### Table: ionisation energy and band gap of films with (001) faces

This entry records the ionisation energy and band gap of 11 films with (001) faces. The values came from MS2 calculations run in VASP 6.6.1. The calculations started from structures already relaxed with PBEsol.

| crystal | crystal structure | film | ionisation energy (eV) | band gap (eV) |
|---|---|---|---|---|
| LiF(001) | – | 10 Å, Li at the surface | 7.87 | 7.25 |
| Ba2PbSe3(001) | – | 9 Å, Ba at the surface | 3.68 | 1.38 |
| SiO2(001) | P4_32_12 | 9.1 Å | 8.06 | 3.58 |
| ZnO(001) | rock salt | 8.5 Å | 5.17 | 0.85 |
| RbCl(001) | rock salt | 16.4 Å | 6.24 | 5.43 |
| Mg2PbSe3(001) | – | 9 Å, Mg at the surface | 5.09 | 0.59 |
| Si5S2O8(001) | – | 9 Å, S at the surface | 7.31 | 3.36 |
| RbTcO4(001) | I4_1/a | 13.1 Å | 7.65 | 3.78 |
| HfTiO4(001) | P2_1 | 10.1 Å | 4.55 | 2.94 |
| WPbO4(001) | I4_1/a | 11.9 Å | 7.16 | 2.99 |
| MgS(001) | rock salt | 5.2 Å | 5.99 | 3.81 |

In most cases, a crystal with a larger band gap also showed a higher ionisation energy. One case ran the other way: RbCl(001), with the larger band gap (5.43 eV against 3.58 eV for SiO2(001)), had an ionisation energy of 6.24 eV, lower than the 8.06 eV of SiO2(001). MgS(001) and Si5S2O8(001) also went against the trend. MgS(001) had the larger band gap of the two (3.81 eV against 3.36 eV), but its ionisation energy was lower, at 5.99 eV against 7.31 eV for Si5S2O8(001). At the top of the range for band gap stood LiF(001) with 7.25 eV, and at the bottom stood Mg2PbSe3(001) with 0.59 eV. Averaged over the 3 crystals that contain lead, the band gap was 1.65 eV, against 3.88 eV for the rest.